Calculated density of states near the Fermi level and substitution energy are given for 14 iodine-doped crystals. The calculations were done with rev-vdW-DF2 in VASP 6.6.1.

```
crystal      crystal structure                     defect  DOS within 0.4 eV of the Fermi level (states/eV per atom)  substitution energy (eV)
PtMoTeSe3                 P3m1  I-doped, cell of 24 atoms                                                       0.51                      0.35
TiMoTe4                  P-6m2  I-doped, cell of 24 atoms                                                       0.47                      0.14
HfTaTe4                   P2/m  I-doped, cell of 24 atoms                                                       0.45                     −0.38
TaPtSe4                  P-3m1  I-doped, cell of 24 atoms                                                       0.44                      0.65
TaMoS4                   P-6m2  I-doped, cell of 24 atoms                                                       0.40                      1.18
Pd2Se3S                   P2_1  I-doped, cell of 24 atoms                                                       0.36                      0.74
NbMoSe2S2                 P3m1  I-doped, cell of 24 atoms                                                       0.32                     −0.05
Pt4Se5S3                  P3m1  I-doped, cell of 36 atoms                                                       0.31                      0.79
ZrHf2Te2Se4               P3m1  I-doped, cell of 36 atoms                                                       0.29                      0.39
TaMoTe2Se2                P3m1  I-doped, cell of 24 atoms                                                       0.29                     −0.69
TaWSe4                   P-6m2  I-doped, cell of 24 atoms                                                       0.26                      0.03
TaWS4                    P-6m2  I-doped, cell of 24 atoms                                                       0.25                      0.61
Hf4TeSe7                  P3m1  I-doped, cell of 36 atoms                                                       0.25                      0.27
NbW3SeS7                  P3m1  I-doped, cell of 48 atoms                                                       0.18                      0.11
```

At the top of the range in density of states near the Fermi level stands I-doped PtMoTeSe3, with 0.51 states/eV per atom. At the bottom stands I-doped NbW3SeS7, with 0.18 states/eV per atom. The substitution energy and the density of states near the Fermi level are not related in any clear way here. All defects are taken as neutral, and their energies refer to atoms exchanged with the pure elements.